### Calculated minimum optical phonon frequency, lattice parameter c and lattice parameter b of crystals of space group Imm2

This section reports the minimum optical phonon frequency, lattice parameter c and lattice parameter b of 7 crystals of space group Imm2. The values were calculated with SIESTA 5.4.2, using RPBE.

| crystal | min. optical phonon at Γ (cm⁻¹) | c (Å) | b (Å) |
|---|---|---|---|
| PdPtCl8 | 24.5 | 7.6546 | 8.3038 |
| PdPtBr8 | 13.9 | 8.0579 | 8.9484 |
| Al3As2P | 99.6 | 5.7104 | 12.1160 |
| Al3Sb2As | 69.1 | 6.1160 | 12.9884 |
| In3AsP2 | 58.4 | 6.1215 | 12.9931 |
| Ga3Sb2As | 58.2 | 6.1627 | 13.0901 |
| In3As2P | 55.1 | 6.2046 | 13.1627 |

The minimum optical phonon frequencies range from 13.9 cm⁻¹ for PdPtBr8 to 99.6 cm⁻¹ for Al3As2P. The ranking by lattice parameter c is the exact reverse of the ranking by minimum optical phonon frequency for every crystal in the table.